# A look at density of states near the Fermi level, formation energy and density in crystals of space group Fmmm

Here are 14 crystals of space group Fmmm, each with its density of states near the Fermi level, formation energy and density. The numbers come from calculations with PBEsol, run in GPAW 26.7.0.

```
crystal,DOS within 0.2 eV of the Fermi level (states/eV per atom),formation energy (eV/atom),density (g/cm³)
MnHg2Ge2,0.39,0.06,10.366
CoNiB,0.81,-0.31,8.429
AgSnPb,0.39,-0.01,10.000
Co7Ir,1.42,0.04,11.393
GaAgTeSe,0.06,-0.16,6.932
CdSnPb,0.42,0.05,9.216
NbReB,0.66,-0.43,13.126
MnHg2Pb2,0.62,0.22,11.473
Pt6Si2Ge,0.26,-0.61,15.246
Co7Rh,1.21,0.05,9.717
CoPtB,0.97,-0.03,13.960
CoPdB,0.86,-0.05,9.621
ScTaFe,1.09,-0.11,9.481
AlCuSn,0.38,0.00,6.651
```

- At the top of the formation energy scale sits MnHg2Pb2, with 0.22 eV/atom. At the bottom sits Pt6Si2Ge, with -0.61 eV/atom.
- Knowing the formation energy of a crystal here says little about its density of states near the Fermi level.
- In CoNiB -0.31 eV/atom, CoPdB -0.05 eV/atom, CoPtB -0.03 eV/atom, a single element moves down its group. The formation energy climbs steadily along the way.